For each of 7 crystals that contain ruthenium, the table gives the product of resistivity and mean free path and bulk modulus as calculated with r2SCAN in the unnamed code.

\begin{tabular}{lrr}
\hline
crystal & resistivity × mean free path (×10⁻¹⁶ Ω m²) & bulk modulus (GPa) \\
\hline
NiRuSi4 (P4/mmm) & 12.9 & 170.33 \\
VRuSi (half-Heusler) & 7.6 & 196.75 \\
TiAlRuW (F-43m) & 7.2 & 208.19 \\
Al2RhRu (Heusler) & 10.9 & 219.83 \\
TiAlRu2 (Heusler) & 8.4 & 226.07 \\
ZrRu3 (Cu3Au type) & 5.4 & 241.19 \\
RuWMo2 (Heusler) & 5.0 & 290.10 \\
\hline
\end{tabular}

At the top of the product of resistivity and mean free path range is NiRuSi4 with 12.9 ×10⁻¹⁶ Ω m², and at the bottom is RuWMo2 with 5.0 ×10⁻¹⁶ Ω m². Where the product of resistivity and mean free path is larger, the bulk modulus is mostly lower. Al2RhRu does not follow this: its product of resistivity and mean free path is larger than that of VRuSi (10.9 ×10⁻¹⁶ Ω m² against 7.6 ×10⁻¹⁶ Ω m²), yet its bulk modulus is higher (219.83 GPa against 196.75 GPa).